## Table of formation energy and net spin moment per atom for crystals of four elements

This table lists the formation energy and net spin moment per atom of 8 crystals of four elements, as calculated with PBE+U in VASP 6.6.1.

| crystal | structure | formation energy (eV/atom) | net moment per atom (μB) |
|---|---|---|---|
| TiInFeO4 | Imma | −2.312 | 0.0 |
| Cr4Ir2O9F2 | C2/m | −1.390 | 0.6 |
| CsScCoF6 | Imma | −3.416 | 0.0 |
| SrVCr2O7 | Pmmn | −2.333 | 0.5 |
| LiVBiO4 | Imma | −2.066 | 0.0 |
| CaTi4Ni3O12 | Im-3 | −2.785 | 0.3 |
| CsRb2Fe2F9 | P6_3/mmc | −2.881 | 0.7 |
| Cs3Co2NiF9 | Cm | −2.642 | 0.1 |

Across the table, knowing the net spin moment per atom of a crystal says little about its formation energy.